## Films that contain titanium: mean nearest-neighbour distance and density of states near the Fermi level

The following table collects mean nearest-neighbour distance and density of states near the Fermi level for 9 films that contain titanium. These are calculated values, obtained with PBE using Quantum ESPRESSO.

```
crystal            crystal structure                    film  mean nearest-neighbour distance (Å)  DOS within 0.2 eV of the Fermi level (states/eV per atom)
TiC(001)                           –  9 Å, Ti at the surface                                 2.12                                                        0.2
TiMo2N3(11-20)                     –  9 Å, Ti at the surface                                 2.10                                                        0.5
TiNbN2(11-20)                   P3m1                   6.4 Å                                 1.94                                                        0.6
TiIrO4(010)                     Cmmm                   6.5 Å                                 1.92                                                        0.6
TiAl2CoNi2(11-20)               P3m1                   8.2 Å                                 2.44                                                        0.7
TiSi2(001)                         –  9 Å, Ti at the surface                                 2.51                                                        0.8
Ti2BrN(11-20)                  P-6m2                   9.3 Å                                 2.20                                                        0.8
TiTaV3(110)                        –  8 Å, Ti at the surface                                 2.52                                                        1.5
Ti2Nb5(110)                     C2/m                   4.5 Å                                 2.62                                                        1.5
```

The mean nearest-neighbour distance of Ti2Nb5(110), 2.62 Å, is the largest in the table, while that of TiIrO4(010), 1.92 Å, is the smallest. Crystals with a larger mean nearest-neighbour distance tend to have a higher density of states near the Fermi level as well.

An exception is TiC(001). Its mean nearest-neighbour distance (2.12 Å) is larger than that of TiIrO4(010) (1.92 Å), while its density of states near the Fermi level (0.2 states/eV per atom) is lower than that of TiIrO4(010) (0.6 states/eV per atom). Although TiSi2(001) and TiTaV3(110) differ little in mean nearest-neighbour distance (2.51 Å against 2.52 Å), their densities of states near the Fermi level are clearly apart: 0.8 states/eV per atom against 1.5 states/eV per atom.